**Table of maximum zone-centre phonon frequency without LO shift, elastic constant C11 and bulk modulus: crystals that contain silicon**

For 14 crystals that contain silicon, the maximum zone-centre phonon frequency without LO shift, elastic constant C11 and bulk modulus were calculated with PBEsol using VASP, and the table gives the results.

| crystal | structure | max. phonon at Γ, no LO shift (cm⁻¹) | C11 (GPa) | bulk modulus (GPa) |
|---|---|---|---|---|
| IrSi2 | fluorite | 316.9 | 216 | 196.52 |
| Mo3Si | Pm-3n | 338.9 | 504 | 268.94 |
| HfTiSi | P4/nmm | 366.9 | 188 | 149.12 |
| SrSi2 | CdI2 type | 414.8 | 131 | 58.28 |
| WSi2 | P6_222 | 419.1 | 454 | 234.97 |
| WMoSiGe | P3m1 | 432.9 | 286 | 214.93 |
| Si2Ge | I-4m2 | 478.1 | 172 | 85.53 |
| Si2Ge | I4_1/amd | 481.1 | 173 | 85.51 |
| Si3Ge | P-3m1 | 491.4 | 176 | 87.61 |
| LiNi2Si | Heusler | 519.0 | 203 | 164.83 |
| HfNiRuSi2 | I-4m2 | 549.6 | 297 | 203.97 |
| TaSiC2 | P3m1 | 730.8 | 378 | 207.94 |
| TiSiC2 | P6_3mc | 790.5 | 345 | 187.51 |
| SiGeO4 | F-43m | 1142.5 | 160 | 131.53 |

The highest maximum zone-centre phonon frequency without LO shift in the table belongs to SiGeO4, at 1142.5 cm⁻¹, and the lowest to IrSi2, at 316.9 cm⁻¹. Across the table, the bulk modulus says little about the maximum zone-centre phonon frequency without LO shift.